**Calculated elastic constant C13, Young's modulus and Debye temperature for a set of crystals that contain indium**

The table lists 15 crystals that contain indium. For each, the elastic constant C13, Young's modulus and Debye temperature come from PET-MAD-S 1.6 calculations run in UPET.

| crystal | structure | C13 (GPa) | Young's modulus (GPa) | elastic Debye temperature (K) |
|---|---|---|---|---|
| InCuTe2 | P3m1 | 25.14 | 45.65 | 181.9 |
| InCuSeS | P3m1 | 39.32 | 51.41 | 224.1 |
| AlGaIn2Sb2As2 | P-4m2 | 39.88 | 70.04 | 248.4 |
| Al2GaInSe6 | R3 | 45.31 | 77.82 | 278.0 |
| GaInAsP | P3m1 | 32.49 | 86.87 | 299.7 |
| Al2In3P5 | R3m | 37.18 | 91.26 | 349.6 |
| Ga2InP3 | I-4m2 | 54.53 | 107.63 | 369.5 |
| AlInB2As4 | R3m | 50.53 | 117.66 | 377.5 |
| YSc2InP4 | I4/mmm | 42.30 | 122.94 | 409.6 |
| YAl2InN4 | P3m1 | 103.58 | 115.74 | 416.8 |
| ScAlIn2N4 | I-42m | 128.19 | 174.83 | 489.6 |
| YScInN3 | P3m1 | 83.26 | 263.73 | 579.9 |
| Ga5InN6 | P4/mmm | 180.03 | 334.16 | 642.4 |
| InAlN2 | P4/mmm | 160.20 | 357.40 | 701.3 |
| Sc5InN6 | P4/mmm | 106.07 | 356.30 | 787.1 |

Ga5InN6 has the highest elastic constant C13 in the table (180.03 GPa). The lowest elastic constant C13 belongs to InCuTe2 (25.14 GPa). There is a tendency for the Debye temperature to be higher in crystals whose elastic constant C13 is higher. Not every pair follows the tendency. InCuSeS has a higher elastic constant C13 than GaInAsP (39.32 GPa against 32.49 GPa), yet its Debye temperature of 224.1 K is lower than the 299.7 K of GaInAsP. Averaged over the 6 crystals that contain nitrogen, the elastic constant C13 is 126.89 GPa, against 40.74 GPa for the rest.